Screening crystals of space group Pc by density and bulk modulus

Here we give the density and bulk modulus for 8 crystals of space group Pc. These are calculated values, obtained with MACE-MPA-0 in MACE.

| crystal | density (g/cm³) | bulk modulus (GPa) |
|---|---|---|
| Si3Ge3Sn2 | 4.5 | 64 |
| YTaSiGe | 8.3 | 135 |
| Y3InO6 | 5.6 | 140 |
| MnFeCoNi2 | 8.4 | 155 |
| ZrGeO4 | 5.7 | 167 |
| ZnCdSiGeO6 | 6.4 | 206 |
| Ta2Nb4C3N3 | 9.9 | 323 |
| TaNbN2 | 11.5 | 351 |

There is a general trend for the density and the bulk modulus to rise together, although it does not hold for every crystal. The rule does not hold for every pair. Although YTaSiGe has the higher density (8.3 g/cm³, compared with 5.7 g/cm³ for ZrGeO4), its bulk modulus of 135 GPa is lower than the 167 GPa of ZrGeO4. The density ranges from 4.5 g/cm³ for Si3Ge3Sn2 to 11.5 g/cm³ for TaNbN2.